Calculated values of formation energy, mean nearest-neighbour distance and density for 14 crystals that contain silicon follow. Method: PBE. Program: GPAW.

| crystal | structure | formation energy (eV/atom) | mean nearest-neighbour distance (Å) | density (g/cm³) |
|---|---|---|---|---|
| Si7C | Pm | 0.153 | 2.1678 | 2.5 |
| Si2Sn | I-4m2 | 0.145 | 2.5118 | 3.8 |
| SiGePbO6 | P2 | -1.537 | 1.7279 | 4.1 |
| Si3Sn2C3 | Pm | 0.669 | 1.9449 | 4.3 |
| SiGe3 | P6_3mc | 0.026 | 2.4411 | 4.5 |
| SiGeSn2 | Imm2 | 0.106 | 2.5415 | 4.9 |
| TiNb3SiC3 | P3m1 | -0.692 | 2.2501 | 6.6 |
| ZrTa2Si6 | C222 | -0.507 | 2.6097 | 7.5 |
| VW2MoSi8 | P2/m | -0.396 | 2.5865 | 7.6 |
| Zr3TaSi2Ge2 | Pm | -0.699 | 2.6311 | 7.7 |
| Zr3Co2WSi3 | Amm2 | -0.743 | 2.5244 | 7.8 |
| SiPb3O | Pm-3m | -0.022 | 2.7038 | 8.9 |
| WMoSi2Ge2 | C2/m | -0.198 | 2.6507 | 9.2 |
| HfMoSi | Pnma | -0.699 | 2.5914 | 10.0 |

Of these crystals, SiPb3O has the largest mean nearest-neighbour distance, at 2.7038 Å, and SiGePbO6 the smallest mean nearest-neighbour distance, at 1.7279 Å. Crystals with a larger mean nearest-neighbour distance mostly have a higher density. The tendency fails for ZrTa2Si6 compared with Zr3Co2WSi3: mean nearest-neighbour distance 2.6097 Å against 2.5244 Å, yet density 7.5 g/cm³ against 7.8 g/cm³, so its density is lower despite its larger mean nearest-neighbour distance. The mean nearest-neighbour distance of Si2Sn (2.5118 Å) nearly matches that of Zr3Co2WSi3 (2.5244 Å), while the density differs clearly, 3.8 g/cm³ against 7.8 g/cm³.

With PBE, calculated volumes usually come out slightly large and densities correspondingly slightly low. Some of these crystals exist only on paper, and calculations of this kind do not show whether all of them can be made.